A table of formation energy and density for crystals that contain arsenic

For 11 crystals that contain arsenic, the formation energy and density were calculated with SevenNet-0+D3(BJ) in SevenNet, and the results are collected below. The column with the mean atomic mass comes from the formula of each crystal, not from the calculations.

| crystal | structure | formation energy (eV/atom) | mean atomic mass (u) | density (g/cm³) |
|---|---|---|---|---|
| CdGeAs2 | I-42d | -0.049 | 84 | 5.49 |
| Ga2In2SbAs3 | R3m | -0.160 | 89 | 5.49 |
| AlIn6As6P | Cm | -0.208 | 85 | 5.25 |
| AlCdAsSe | R3m | -0.497 | 73 | 4.87 |
| Al2Ga2Sb3As | Cm | -0.154 | 79 | 4.82 |
| Sb3As5O12 | P1 | -1.294 | 47 | 4.77 |
| Al6Sb3As2P | P31m | -0.252 | 59 | 3.89 |
| As2S3 | P2_1/c | -0.217 | 49 | 3.85 |
| AlAsO4 | P3_121 | -2.026 | 28 | 3.37 |
| Al3As2P | I-4m2 | -0.483 | 44 | 3.31 |
| NaAsH4O5 | P2_1/m | -1.340 | 17 | 2.65 |

On the whole, the formation energy is higher where the mean atomic mass is higher, although the rule is not strict. One exception is Ga2In2SbAs3, which has a higher mean atomic mass than CdGeAs2 (89 u against 84 u) but a lower formation energy (-0.160 eV/atom against -0.049 eV/atom).